Calculated change in volume per atom and distance to the site's neighbours of point defects in crystals that contain silicon

Calculated values of change in volume per atom and distance to the site's neighbours are given below for 17 point defects in crystals that contain silicon. All were obtained with PET-OMat-S using UPET.

<table>
<tr><th>crystal</th><th>crystal structure</th><th>defect</th><th>change in volume (%)</th><th>mean distance to neighbours (Å)</th></tr>
<tr><td>HfSiO4</td><td>P-6m2</td><td>P-doped, cell of 36 atoms</td><td>-2.941</td><td>2.218</td></tr>
<tr><td>Si5Ge8Sn3</td><td>Pmm2</td><td>Sb-doped, cell of 32 atoms</td><td>2.335</td><td>2.695</td></tr>
<tr><td>Mo2Si3C5</td><td>R3m</td><td>In-doped, cell of 40 atoms</td><td>2.423</td><td>2.148</td></tr>
<tr><td>Si3Ge4Sn</td><td>P-43m</td><td>Mg-doped, cell of 32 atoms</td><td>-0.189</td><td>2.564</td></tr>
<tr><td>CoNiSi4</td><td>P4/mmm</td><td>Fe-doped, cell of 24 atoms</td><td>0.043</td><td>2.303</td></tr>
<tr><td>ZnSiP2</td><td>I-42d</td><td>In-doped, cell of 32 atoms</td><td>2.631</td><td>2.503</td></tr>
<tr><td>NbWSi2C4</td><td>P3m1</td><td>B-doped, cell of 32 atoms</td><td>0.777</td><td>2.097</td></tr>
<tr><td>TiSiC2</td><td>R3m</td><td>B-doped, cell of 28 atoms</td><td>1.013</td><td>2.086</td></tr>
<tr><td>Si4Ge2SnC3</td><td>Cm</td><td>16.7% B</td><td>1.975</td><td>1.968</td></tr>
<tr><td>Si2GeN4</td><td>spinel</td><td>O-doped, cell of 28 atoms</td><td>0.254</td><td>1.989</td></tr>
<tr><td>Si3Ge2SnN8</td><td>Pm</td><td>Ga-doped, cell of 28 atoms</td><td>0.665</td><td>1.911</td></tr>
<tr><td>Si5Ge6Pb</td><td>P3m1</td><td>P-doped, cell of 36 atoms</td><td>-0.319</td><td>2.551</td></tr>
<tr><td>Pt2Si</td><td>I4/mmm</td><td>Fe-doped, cell of 24 atoms</td><td>-1.843</td><td>2.652</td></tr>
<tr><td>Si7Ge</td><td>P-43m</td><td>25% Ga</td><td>0.335</td><td>2.401</td></tr>
<tr><td>Hf2Si3C5</td><td>P3m1</td><td>P-doped, cell of 30 atoms</td><td>3.352</td><td>2.265</td></tr>
<tr><td>SiGe3O8</td><td>C2/m</td><td>11.1% Ga</td><td>0.904</td><td>1.972</td></tr>
<tr><td>NbSiC2</td><td>P3m1</td><td>V-doped, cell of 36 atoms</td><td>-1.371</td><td>1.962</td></tr>
</table>

No clear relation between the distance to the site's neighbours and the change in volume per atom is apparent in this table. Although Si4Ge2SnC3 with 16.7% B and V-doped NbSiC2 have almost equal distances to the site's neighbours, 1.968 Å and 1.962 Å, their changes in volume per atom are clearly different, at 1.975 % and -1.371 %. The change in volume per atom ranges from -2.941 % for P-doped HfSiO4 to 3.352 % for P-doped Hf2Si3C5.